## Calculated band gap and effective hole mass of crystals of space group Cm

Table 1 lists the band gap and effective hole mass of 10 crystals of space group Cm, calculated at the WC level with GPAW. For the geometries, we relied on an earlier relaxation with PBEsol. The mean atomic mass is not a calculated quantity but follows directly from the chemical formula.

| crystal | band gap (eV) | hole mass (mₑ) | mean atomic mass (u) |
|---|---|---|---|
| Si9Ge2Sn | 0.31 | 0.2 | 43.06 |
| ZnCd2HgTe4 | 0.31 | 0.1 | 125.15 |
| Al2InSb2As | 0.53 | 0.1 | 81.20 |
| Mg2ZnHg2Te5 | 0.64 | 0.2 | 115.32 |
| Zn4Te2SeS | 0.82 | 0.3 | 78.47 |
| Zn2SO | 1.18 | 0.4 | 44.70 |
| Al2Ga3AsP4 | 1.35 | 0.3 | 46.20 |
| Al2GaIn2P5 | 1.40 | 0.3 | 50.82 |
| AlGa2B3N6 | 2.93 | 0.6 | 23.57 |
| AlGaO3 | 3.12 | 3.4 | 28.94 |

A larger effective hole mass is, for most entries, accompanied by a larger band gap. Exceptions do occur. Zn2SO has a larger effective hole mass than Al2GaIn2P5 (0.4 mₑ against 0.3 mₑ), yet its band gap is smaller (1.18 eV against 1.40 eV).